Below are the Fermi velocity and formation energy of 6 crystals of space group P4/mmm. They were calculated with VASP, using r2SCAN+D3(BJ).

| crystal | mean Fermi velocity (×10⁵ m/s) | formation energy (eV/atom) |
|---|---|---|
| GaAuO2 | 1.954 | −0.524 |
| GaInSe2 | 8.389 | −0.473 |
| AlAuO2 | 1.892 | −1.263 |
| InAuO2 | 2.647 | −0.379 |
| GaInTe2 | 7.989 | −0.299 |
| InAgO2 | 2.300 | −0.717 |

At −0.299 eV/atom, GaInTe2 showed the highest formation energy of the table. AlAuO2 showed the lowest formation energy, at −1.263 eV/atom. Crystals with a higher Fermi velocity mostly had a higher formation energy as well. GaInSe2 was an exception when compared with InAuO2. Its Fermi velocity was higher, 8.389 ×10⁵ m/s against 2.647 ×10⁵ m/s, and yet its formation energy was lower, −0.473 eV/atom against −0.379 eV/atom. For AlAuO2 −1.263 eV/atom, GaAuO2 −0.524 eV/atom, InAuO2 −0.379 eV/atom, in which one element moved down its group, the formation energy went up at every step.